What this table holds is the mean nearest-neighbour distance, formation energy and density of 9 crystals of space group P-6m2 that contain nitrogen. None of it is measured: every value comes from PBEsol calculations run in VASP.

<table>
<tr><th>crystal</th><th>mean nearest-neighbour distance (Å)</th><th>formation energy (eV/atom)</th><th>density (g/cm³)</th></tr>
<tr><td>Cr5W2N7</td><td>2.0480</td><td>-0.60</td><td>10.0</td></tr>
<tr><td>Ti3TaCN3</td><td>2.0468</td><td>-1.36</td><td>6.8</td></tr>
<tr><td>ZnSnN2</td><td>2.0961</td><td>0.16</td><td>6.9</td></tr>
<tr><td>Nb4BP2N</td><td>2.3058</td><td>-0.99</td><td>7.1</td></tr>
<tr><td>ScBN2</td><td>1.9155</td><td>-0.24</td><td>3.4</td></tr>
<tr><td>ScAlN2</td><td>2.0323</td><td>-1.53</td><td>3.6</td></tr>
<tr><td>ScGaN2</td><td>2.0428</td><td>-1.08</td><td>4.9</td></tr>
<tr><td>ZrHfW2N4</td><td>2.1912</td><td>-1.10</td><td>13.2</td></tr>
<tr><td>Ba6NaLiN2</td><td>2.9908</td><td>-0.31</td><td>3.6</td></tr>
</table>

Knowing the mean nearest-neighbour distance of a crystal here doesn't tell you much about its formation energy, since the two aren't related in any obvious way.